## Mean nearest-neighbour distance, effective hole mass and effective electron mass for a set of crystals of four elements

Listed are 15 crystals of four elements and their mean nearest-neighbour distance, effective hole mass and effective electron mass. The calculations used LDA and were carried out in VASP 6.6.1.

```
crystal	structure	mean nearest-neighbour distance (Å)	hole mass (mₑ)	electron mass (mₑ)
Ga3SbAsP	Imm2	2.44	0.07	0.036
AlGaInAs3	Cm	2.46	0.10	0.042
ZnCd3Te2Se2	Cmm2	2.56	0.13	0.050
Al4InSbAs4	Imm2	2.49	0.19	0.124
Mg3BeHg3S7	R3m	2.37	0.31	0.125
In2Cd3GeO8	Cm	2.04	3.64	0.151
Mg2ZnCd3O6	Cm	2.00	0.50	0.157
MgZn2CdO4	P-4m2	1.98	0.52	0.174
ScGaInN3	C2/m	2.13	0.46	0.202
SiGeSn2O8	Immm	1.85	1.30	0.248
ScAl2BiO6	I-42m	1.95	0.96	0.302
ScAlGa2Se6	R3	2.51	0.79	0.315
MgPbTeSe	P3m1	2.74	0.43	0.384
Nb3AlGa2N8	Pm	1.87	1.22	0.889
LaYTa2O8	P2	1.98	1.96	1.624
```

MgPbTeSe has the largest mean nearest-neighbour distance in the table, 2.74 Å. The smallest mean nearest-neighbour distance belongs to SiGeSn2O8, at 1.85 Å. As a rule here, the effective hole mass is smaller in crystals whose mean nearest-neighbour distance is larger. Compare MgPbTeSe with Ga3SbAsP. With 2.74 Å against 2.44 Å, MgPbTeSe has the larger mean nearest-neighbour distance. Its effective hole mass, however, is larger, at 0.43 mₑ against 0.07 mₑ.